**Computed band gap on the k-point mesh and maximum atomic spin moment for crystals that contain oxygen**

Using r2SCAN in VASP, we calculated the band gap on the k-point mesh and maximum atomic spin moment of 8 crystals that contain oxygen, and the results are collected in the table below. The structures used here come from an earlier relaxation with PBE+U, a different method from the one used for the values. Zero stands for any gap under 0.1 eV.

```
crystal     structure  gap on the k-point mesh (eV)  max. spin moment of an atom (μB)
Na4VTeO6          P-1                          0.42                              2.40
Rb4Mn3O6          P-1                          0.33                              3.53
CoHgAs2O7        C2/c                          1.10                              2.69
Li2Mn2B2O7     P2_1/m                          0.74                              3.76
Cr2Co2O7         Fdd2                          0.54                              2.73
Ca3ScMnO6        C2/c                          0.90                              3.63
Ba2Mn6O13        C2/m                          0.00                              3.27
LiVMo2O8         C2/c                          0.57                              1.75
```

Of all the crystals here, CoHgAs2O7 has the largest band gap on the k-point mesh, at 1.10 eV, and Ba2Mn6O13 the smallest band gap on the k-point mesh, at 0.00 eV. As far as this table goes, the band gap on the k-point mesh and the maximum atomic spin moment seem to be unrelated.